The table lists the calculated effective electron mass and band gap of 7 single layers, obtained at the PBEsol level with FLEUR. The structures used here had first been relaxed with PBE.

| crystal | electron mass (mₑ) | band gap (eV) |
|---|---|---|
| BiI3 | 0.5 | 2.54 |
| ZnCdBr4 | 0.3 | 3.22 |
| CdF2 | 0.6 | 3.80 |
| AlN | 0.5 | 2.96 |
| Sb2Te3 | 0.1 | 0.61 |
| Bi2Te3 | 0.1 | 0.89 |
| CdCl2 | 0.5 | 3.79 |

At one end of the range was CdF2, with a band gap of 3.80 eV. At the other was Sb2Te3, with 0.61 eV. Crystals with a larger effective electron mass mostly had a larger band gap as well. A counterexample came from BiI3 and ZnCdBr4: with 0.5 mₑ the effective electron mass of BiI3 was larger than the 0.3 mₑ of ZnCdBr4, but its band gap of 2.54 eV was smaller than 3.22 eV. Averaged over the 3 crystals that contain cadmium, the band gap came to 3.60 eV. For the others it was 1.75 eV.